**Crystals of space group Imm2: band gaps**

For 11 crystals of space group Imm2, the band gaps were calculated with PBEsol using the unnamed plane-wave code, and the results are collected in the following table. The mean atomic mass is derived from the composition given by the formula, not from any calculation.

| crystal | mean atomic mass (u) | band gap (eV) |
|---|---|---|
| RbBr | 82.7 | 4.02 |
| NaH | 12.0 | 3.83 |
| BaS | 84.7 | 2.65 |
| AlAs | 51.0 | 1.30 |
| BP | 20.9 | 0.70 |
| GaSb | 95.7 | 0.02 |
| OsBi | 199.6 | 0.00 |
| NbAs | 83.9 | 0.00 |
| Ir | 192.2 | 0.00 |
| HgSb | 161.2 | 0.00 |
| Au | 197.0 | 0.00 |

The band gap and the mean atomic mass tend to move in opposite directions: most crystals with a larger band gap have a lower mean atomic mass. The comparison of RbBr with BP runs against this pattern. Although RbBr has a larger band gap (4.02 eV versus 0.70 eV), its mean atomic mass of 82.7 u is higher than that of BP (20.9 u).